## Films that contain cobalt and their maximum atomic spin moment, surface energy, work function and density of states near the Fermi level

Calculations with PBE in GPAW gave the maximum atomic spin moment, surface energy, work function and density of states near the Fermi level of 11 films that contain cobalt. The table shows the results.

```
crystal,crystal structure,film,max. spin moment of an atom (μB),surface energy (J/m²),work function (eV),DOS within 0.2 eV of the Fermi level (states/eV per atom)
CaCo2P2(100),I4/mmm,7.7 Å,0.0,1.24,4.092,0.538
CoGe(110),CsCl type,8.3 Å,0.7,0.91,4.536,0.732
FeCoB2(010),Pmc2_1,3.9 Å,2.4,2.77,4.578,0.953
CoNiSi(110),half-Heusler,5.7 Å,1.6,1.65,4.712,1.216
Fe2CoNi(110),P4/mmm,8.2 Å,2.9,1.90,4.739,0.769
CoNi3B2(110),Fmm2,7.3 Å,1.1,2.38,4.816,0.905
Co2Si(010),Pnma,7.4 Å,1.2,2.29,4.846,0.929
CoCu2(0001),P-3m1,19.0 Å,1.6,1.42,4.882,0.826
FeCo2Pt3(010),C2/m,5.7 Å,3.2,2.14,5.025,1.193
CoPt(101),P4/mmm,8.7 Å,2.0,1.71,5.165,1.195
CoNiPt2(110),Pmmm,8.7 Å,2.0,1.69,5.234,1.266
```

There is a trend between the work function and the density of states near the Fermi level. Crystals with a larger work function mostly show a higher density of states near the Fermi level. CoCu2(0001) and CoNiSi(110) break the pattern. The work function is 4.882 eV for CoCu2(0001) and 4.712 eV for CoNiSi(110). The density of states near the Fermi level is 0.826 states/eV per atom for CoCu2(0001) and 1.216 states/eV per atom for CoNiSi(110), so that of CoCu2(0001) is lower.